The maximum atomic spin moment and work function of films with (100) faces that contain phosphorus

Using PBE as implemented in GPAW 26.7.0, the maximum atomic spin moment and work function were computed for 10 films with (100) faces that contain phosphorus. The table summarizes these values.

```
crystal	crystal structure	film	max. spin moment of an atom (μB)	work function (eV)
NaMnP(100)	P4/nmm	7.5 Å	2.7	3.3
KMnP(100)	P4/nmm	5.7 Å	2.8	2.8
CrFeBP(100)	Pmn2_1	5.1 Å	2.0	4.8
CaCo2P2(100)	I4/mmm	5.8 Å	0.0	4.0
Mn3AsP2(100)	–	8 Å, As at the surface	2.7	4.8
Mn3P2Te(100)	–	8 Å, Te at the surface	2.8	4.5
VMnP(100)	P4/nmm	3.5 Å	3.2	4.3
MnP(100)	Pnma	5.2 Å	2.6	4.8
CeRuPO(100)	P4/nmm	8.0 Å	0.5	3.7
Mn3BP2(100)	–	8 Å, B at the surface	2.1	4.8
```

For the crystals listed, the work function and the maximum atomic spin moment appear to vary independently of each other.